PBEsol calculations in SIESTA supply the degree of spin polarisation near the Fermi level and density of states near the Fermi level for the 9 crystals of two elements of this table. All structures come from an earlier relaxation with PBE. Unlike the other columns, the mean atomic mass follows directly from the formula.

```
crystal	degree of spin polarisation (%)	DOS within 0.2 eV of the Fermi level (states/eV per atom)	mean atomic mass (u)
CoRu (P-3m1)	11	1.1	80.00
Co2Pd (P6_3/mmc)	79	1.2	74.76
Ni3Pd2 (C2/m)	81	1.7	77.78
FeGe (P2_13)	71	0.9	64.24
Fe2Ni3 (I4/mmm)	69	1.0	57.55
Fe3Ni2 (C2/m)	66	1.0	56.98
MnSi (zinc blende)	15	0.6	41.51
CoRh (R-3m)	31	1.5	80.92
NiPd (P4/nmm)	69	1.5	82.56
```

A higher mean atomic mass mostly goes with a higher density of states near the Fermi level. One exception is FeGe. It has a higher mean atomic mass than Fe3Ni2, 64.24 u against 56.98 u, but a lower density of states near the Fermi level, 0.9 states/eV per atom against 1.0 states/eV per atom. Averaged over the 3 crystals that contain palladium, the density of states near the Fermi level is 1.5 states/eV per atom, against 1.0 states/eV per atom for the rest.